The table lists ionisation energy and effective hole mass for 12 sheets that contain selenium, calculated with PBE in Quantum ESPRESSO.

| crystal | ionisation energy (eV) | hole mass (mₑ) |
|---|---|---|
| MnSb2Te2Se2 | 4.981 | 0.373 |
| BiSbSe3 | 5.640 | 0.640 |
| SnSeS | 6.216 | 0.366 |
| GaInSe2 | 5.891 | 3.278 |
| HfSeS | 5.808 | 0.219 |
| MnBi2Te2Se2 | 5.176 | 0.263 |
| Zr2SeS3 | 6.169 | 0.233 |
| Sc2Te2Se | 5.309 | 0.188 |
| Zr2Hf2TeSe3S4 | 5.521 | 0.162 |
| La2MnTe2Se2 | 5.918 | 0.476 |
| HfSe2 | 5.594 | 0.183 |
| Bi2Te2Se | 5.501 | 0.739 |

No clear relation between effective hole mass and ionisation energy appears in this table.